Below are the minimum direct gap, shear modulus and formation energy of 7 crystals with the zinc-blende structure. The calculations used LAK as implemented in VASP.

```
crystal	minimum direct gap (eV)	shear modulus (GPa)	formation energy (eV/atom)
GaAs	1.02	47	-0.4876
GaN	2.33	89	-0.6877
AlP	4.40	57	-0.7622
GaP	2.59	56	-0.5820
InP	1.35	36	-0.4724
AlSb	1.91	34	-0.2470
SiSn	1.13	43	0.1877
```

- Crystals with a higher formation energy mostly have a lower shear modulus.
- The tendency does not hold for GaN and AlP. Although GaN has a higher formation energy (-0.6877 eV/atom against -0.7622 eV/atom), its shear modulus of 89 GPa is higher than the 57 GPa of AlP.
- The mean shear modulus is 64 GPa among the 3 crystals that contain gallium and 42 GPa among the rest.
- GaN has the highest shear modulus in the table, 89 GPa, and AlSb has the lowest shear modulus, 34 GPa.